Table: change in volume per atom and distance to the site's neighbours for point defects in crystals that contain silicon

Here are the calculated change in volume per atom and distance to the site's neighbours for 18 point defects in crystals that contain silicon, obtained with r2SCAN in the unnamed plane-wave code.

| crystal | crystal structure | defect | change in volume (%) | mean distance to neighbours (Å) |
|---|---|---|---|---|
| CoPdIr2Si8 | Cmmm | Cu-doped, cell of 24 atoms | -0.89 | 2.4359 |
| SiGe | zinc blende | H-doped, cell of 54 atoms | -0.80 | 2.4453 |
| SiGeSnN4 | Pm | In-doped, cell of 28 atoms | -0.05 | 2.0578 |
| ZnSiO3 | R-3 | B-doped, cell of 40 atoms | 0.00 | 2.0464 |
| Si3Ge2SnC2 | P3m1 | Al-doped, cell of 32 atoms | 0.12 | 2.2859 |
| Si2Ge | Cm | 25% Ga | 0.30 | 2.4077 |
| Si4SnC5 | R3m | Ge-doped, cell of 70 atoms | 0.39 | 1.9937 |
| SiC | R3m | 3.12% Cu | 0.42 | 2.0034 |
| NiSi2 | fluorite | Cd-doped, cell of 48 atoms | 1.29 | 2.5132 |
| SiGe3 | P3m1 | Sb-doped, cell of 48 atoms | 1.42 | 2.6253 |
| HfSiO4 | I4_1/amd | Zn-doped, cell of 48 atoms | 1.52 | 1.8214 |
| Si2GeO6 | C2 | 12.5% Ga | 1.81 | 1.8153 |
| WSi4C5 | R3m | Sn-doped, cell of 40 atoms | 2.17 | 2.0932 |
| YScSi2O7 | C2 | Ga-doped, cell of 33 atoms | 2.17 | 1.8207 |
| ZrTiSi4 | Amm2 | Sb-doped, cell of 30 atoms | 2.29 | 2.8528 |
| Si3N4 | P6_3/m | Nb-doped, cell of 42 atoms | 2.48 | 1.9738 |
| Cr3Si | Pm-3n | Sb-doped, cell of 32 atoms | 2.99 | 2.6953 |
| WSiGe | I4mm | 20% In | 4.27 | 2.7718 |

Sorting by distance to the site's neighbours does not sort the change in volume per atom in any recognizable way. Close in distance to the site's neighbours (2.0578 Å for In-doped SiGeSnN4, 2.0932 Å for Sn-doped WSi4C5), the two differ clearly in change in volume per atom: -0.05 % and 2.17 %.